The work function, mean nearest-neighbour distance, surface energy and density of states near the Fermi level given here for 8 films that contain palladium were obtained by calculation, with PBEsol as the method and VASP 6.6.1 as the code.

| crystal | crystal structure | film | work function (eV) | mean nearest-neighbour distance (Å) | surface energy (J/m²) | DOS within 0.2 eV of the Fermi level (states/eV per atom) |
|---|---|---|---|---|---|---|
| Pd2Pt3(001) | C2/m | 4.4 Å | 5.08 | 2.67 | 2.153 | 1.969 |
| SrPd2As2(100) | P4/nmm | 6.6 Å | 4.07 | 2.62 | 0.914 | 0.669 |
| NiPdSi(10-10) | P-62m | 10.6 Å | 4.82 | 2.33 | 2.053 | 0.331 |
| PdPtSi2(010) | Pmn2_1 | 16.7 Å | 4.94 | 2.41 | 1.810 | 0.363 |
| NiPd(10-10) | R-3m | 6.1 Å | 5.04 | 2.46 | 2.018 | 1.627 |
| PdPtSiGe(100) | Pmn2_1 | 7.1 Å | 4.77 | 2.40 | 1.525 | 0.392 |
| PdIr(11-20) | R-3m | 9.5 Å | 5.02 | 2.64 | 2.618 | 1.620 |
| LiPd2Ge(110) | Heusler | 4.2 Å | 4.07 | 2.59 | 0.981 | 0.421 |

The two properties tend to move together: where the density of states near the Fermi level is higher, the mean nearest-neighbour distance is usually larger too. The comparison between NiPd(10-10) and SrPd2As2(100) departs from this pattern, since NiPd(10-10) has the higher density of states near the Fermi level, 1.627 states/eV per atom against 0.669 states/eV per atom, while its mean nearest-neighbour distance is smaller, 2.46 Å against 2.62 Å.